**Values of density, bulk modulus, transverse speed of sound and mean nearest-neighbour distance across crystals that contain thorium**

Using UPET at the PET-MAD-S 1.6 level, we calculated the density, bulk modulus, transverse speed of sound and mean nearest-neighbour distance of 8 crystals that contain thorium. The table summarizes the results.

```
crystal    structure  density (g/cm³)  bulk modulus (GPa)  transverse speed of sound (km/s)  mean nearest-neighbour distance (Å)
ThLaW2B8        Amm2            10.11                 201                              4.16                               2.0469
ThTiB4          Cmmm             7.97                 179                              4.49                               2.0625
ThNCl         P4/nmm             7.98                  82                              2.38                               2.6376
ThGeSe        I4/mmm             8.75                  90                              2.50                               2.9931
Th2Zn         I4/mcm            10.98                  66                              1.55                               3.0485
Th3LaZn2        Fmm2             9.82                  56                              1.39                               3.0638
ThSc          P4/mmm             8.03                  49                              1.73                               3.4089
Th3Y      Cu3Au type            10.25                  40                              1.51                               3.5558
```

At the extremes of transverse speed of sound lie ThTiB4, with 4.49 km/s, and Th3LaZn2, with 1.39 km/s. Crystals with a higher bulk modulus tend to have a higher transverse speed of sound as well. ThLaW2B8 departs from this trend: its bulk modulus of 201 GPa exceeds the 179 GPa of ThTiB4, yet its transverse speed of sound of 4.16 km/s is lower than the 4.49 km/s of ThTiB4.